Outward shift of the neighbours, defect formation energy and maximum shift of a host atom, computed for point defects in crystals that contain antimony

The following table gives outward shift of the neighbours, defect formation energy and maximum shift of a host atom for 7 point defects in crystals that contain antimony, as calculated by VASP 6.6.1 at the PBEsol level.

| crystal | crystal structure | defect | mean outward shift of neighbours (Å) | defect formation energy (eV) | max. shift of a host atom (Å) |
|---|---|---|---|---|---|
| GaIn2SbAs2 | P3m1 | Sb-on-Ga antisite (next to 3 As and 1 Sb), cell of 36 atoms | 0.223 | 1.3 | 0.311 |
| Ti2AlNi2Sb | R3m | Ni vacancy (next to 3 Al, 1 Sb and 4 Ti), cell of 23 atoms | -0.043 | 2.8 | 0.161 |
| TiCoSb | R3m | Co-on-Sb antisite, −2% biaxial strain in the (111) plane, cell of 24 atoms | -0.095 | 4.0 | 0.134 |
| GaIn2Sb3 | P3m1 | Ga-on-In antisite (site 2 of 2), +2% biaxial strain in the (0001) plane, cell of 24 atoms | -0.117 | 0.0 | 0.147 |
| Ga3Sb2As | I-4m2 | As-on-Sb antisite, cell of 30 atoms | -0.137 | -0.4 | 0.150 |
| GaInSbAs | R3m | Ga-on-Sb antisite, cell of 28 atoms | -0.168 | 1.3 | 0.176 |
| AlGa5Sb6 | P3m1 | Sb vacancy (site 5 of 6), cell of 35 atoms | -0.569 | 2.8 | 0.829 |

Defect formation energy: maximum 4.0 eV for the Co-on-Sb antisite in TiCoSb, minimum -0.4 eV for the As-on-Sb antisite in Ga3Sb2As. There is no evident relation between defect formation energy and outward shift of the neighbours among these crystals. For the 3 entries that contain arsenic, the mean defect formation energy is 0.7 eV. It is 2.4 eV for all other entries. Each defect is neutral, and its energy is computed for atoms exchanged with the pure elements.